For 13 crystals of four elements I computed the effective hole masses with PBEsol in GPAW 26.7.0. The table gives the results. The mean atomic mass is not a calculated result but follows from the formula.

```
crystal     structure  mean atomic mass (u)  hole mass (mₑ)
Rb2AgSbBr6      Fm-3m                 88.00            0.30
ZrHf2Pb3O9       Amm2                 80.92            0.56
TaCu3As2I2         Cc                 96.90            0.56
K2AlInTe4       I-42m                 91.30            0.59
AlGa2InS6          R3                 47.36            0.61
NaZnHBr2         Pmmm                 49.84            0.80
BaAl2SnO6         R32                 40.60            1.11
Ca2TiSnO6      P4/mmm                 34.27            1.15
ZrHfN2O            Cm                 62.75            1.15
AlGa2InO6          R3                 37.72            1.59
HfSiGe2O8        Cmmm                 39.99            1.70
RbKAl2Cl8        Cmmm                 38.51            3.11
ZrHfTi2O8          Pm                 41.12            4.16
```

The effective hole mass and the mean atomic mass tend to run against each other: a larger effective hole mass mostly comes with a lower mean atomic mass. This does not hold for ZrHfTi2O8 and Ca2TiSnO6. With 4.16 mₑ against 1.15 mₑ, ZrHfTi2O8 has the larger effective hole mass, yet its mean atomic mass is higher: 41.12 u against 34.27 u. At the top of the range in effective hole mass is ZrHfTi2O8 with 4.16 mₑ, at the bottom Rb2AgSbBr6 with 0.30 mₑ.